## Crystals of three elements, calculated effective hole mass, minimum direct gap and effective electron mass

The effective hole mass, minimum direct gap and effective electron mass shown here for 10 crystals of three elements are calculated values. GPAW was used, with GLLB-SC as the method. Prior to these calculations, the structures were relaxed with PBEsol.

| crystal | structure | hole mass (mₑ) | minimum direct gap (eV) | electron mass (mₑ) |
|---|---|---|---|---|
| Sn2CN4 | Aea2 | 1.09 | 3.487 | 0.579 |
| SiPbS4 | I-4 | 0.72 | 1.970 | 0.696 |
| CuBS2 | I-42d | 0.58 | 3.055 | 0.429 |
| Ga3P2N | Cmc2_1 | 0.56 | 2.867 | 0.368 |
| Sc2AlN3 | C2/m | 0.45 | 2.258 | 0.372 |
| BaMg2As2 | P-3m1 | 0.33 | 2.910 | 0.387 |
| Zn3Te2S | P3m1 | 0.24 | 1.007 | 0.157 |
| Al2GaAs3 | I-4m2 | 0.23 | 2.192 | 0.138 |
| Ga2AsP | Cm | 0.22 | 1.647 | 0.171 |
| Ga5SbAs4 | Imm2 | 0.07 | 0.350 | 0.027 |

In general, the effective electron mass is larger where the effective hole mass is larger. Ga3P2N and BaMg2As2 go against this. Although the effective hole mass of Ga3P2N (0.56 mₑ) is larger than that of BaMg2As2 (0.33 mₑ), a smaller effective electron mass is obtained for Ga3P2N: 0.368 mₑ against 0.387 mₑ.